### Calculated surface energy and density of states near the Fermi level for films with (110) faces

What follows is a table of 7 films with (110) faces, each given with its surface energy and density of states near the Fermi level. None of these figures was measured: they come from calculations with PBE, carried out in VASP.

| crystal | crystal structure | film | surface energy (J/m²) | DOS within 0.2 eV of the Fermi level (states/eV per atom) |
|---|---|---|---|---|
| LaAlGe(110) | I4_1md | 6.2 Å | 0.9 | 0.430 |
| MnFe2Co(110) | P4mm | 8.0 Å | 2.5 | 1.264 |
| LiInO(110) | P4/mmm | 8.6 Å | 0.4 | 0.163 |
| CoPt(110) | P4/mmm | 5.7 Å | 2.2 | 1.544 |
| Pd(110) | fcc | 13.9 Å | 1.6 | 2.348 |
| TaW(110) | CsCl type | 4.6 Å | 2.9 | 1.316 |
| Li2AgSn(110) | F-43m | 9.3 Å | 0.7 | 0.402 |

There is a general tendency for the surface energy to be higher where the density of states near the Fermi level is higher. The tendency does not hold everywhere. For Pd(110), the density of states near the Fermi level is 2.348 states/eV per atom, above the 1.264 states/eV per atom of MnFe2Co(110), but the surface energy of Pd(110), 1.6 J/m², is lower than that of MnFe2Co(110), 2.5 J/m². The spread in density of states near the Fermi level is bounded by LiInO(110), at 0.163 states/eV per atom, and Pd(110), at 2.348 states/eV per atom.